# Calculated work function, density of states near the Fermi level and net spin moment per atom of films that contain manganese

For 9 films that contain manganese, the table gives the work function, density of states near the Fermi level and net spin moment per atom as calculated with RPBE in SIESTA. Before these calculations, the structures were relaxed with PBEsol.

```json
[
  {"crystal": "Mn2Fe2Co(100)", "crystal structure": "C2/m", "film": "5.7 Å", "work function (eV)": 3.56, "DOS within 0.2 eV of the Fermi level (states/eV per atom)": 1.23, "net moment per atom (μB)": 2.69},
  {"crystal": "Mn2Sb(100)", "crystal structure": "P4/nmm", "film": "3.9 Å", "work function (eV)": 3.88, "DOS within 0.2 eV of the Fermi level (states/eV per atom)": 0.91, "net moment per atom (μB)": 2.35},
  {"crystal": "Mn2CdSi(110)", "crystal structure": "P4/mmm", "film": "7.7 Å", "work function (eV)": 3.97, "DOS within 0.2 eV of the Fermi level (states/eV per atom)": 0.73, "net moment per atom (μB)": 1.33},
  {"crystal": "MnNi2Sn(110)", "crystal structure": "Heusler", "film": "8.4 Å", "work function (eV)": 4.02, "DOS within 0.2 eV of the Fermi level (states/eV per atom)": 0.61, "net moment per atom (μB)": 1.09},
  {"crystal": "MnFePdSi(110)", "crystal structure": "F-43m", "film": "4.1 Å", "work function (eV)": 4.06, "DOS within 0.2 eV of the Fermi level (states/eV per atom)": 0.80, "net moment per atom (μB)": 1.44},
  {"crystal": "Mn3Sn(0001)", "crystal structure": "P6_3/mmc", "film": "8.5 Å", "work function (eV)": 4.07, "DOS within 0.2 eV of the Fermi level (states/eV per atom)": 0.98, "net moment per atom (μB)": 1.70},
  {"crystal": "MnInNi2(110)", "crystal structure": "Heusler", "film": "4.2 Å", "work function (eV)": 4.07, "DOS within 0.2 eV of the Fermi level (states/eV per atom)": 0.66, "net moment per atom (μB)": 1.14},
  {"crystal": "Mn2FeSn(100)", "crystal structure": "Ama2", "film": "4.2 Å", "work function (eV)": 4.08, "DOS within 0.2 eV of the Fermi level (states/eV per atom)": 0.93, "net moment per atom (μB)": 2.30},
  {"crystal": "Mn2Fe3(001)", "crystal structure": "Fmmm", "film": "9.9 Å", "work function (eV)": 4.47, "DOS within 0.2 eV of the Fermi level (states/eV per atom)": 1.34, "net moment per atom (μB)": 1.75}
]
```

At the extremes of density of states near the Fermi level stand Mn2Fe3(001) with 1.34 states/eV per atom and MnNi2Sn(110) with 0.61 states/eV per atom. Crystals with a larger net spin moment per atom tend to have a higher density of states near the Fermi level as well.

The tendency does not hold for Mn2Sb(100) and Mn3Sn(0001): the net spin moment per atom of Mn2Sb(100) is larger (2.35 μB against 1.70 μB), but its density of states near the Fermi level, 0.91 states/eV per atom, is lower than that of Mn3Sn(0001), 0.98 states/eV per atom. For the 4 crystals that contain iron, the density of states near the Fermi level averages 1.07 states/eV per atom. The remaining crystals average 0.78 states/eV per atom.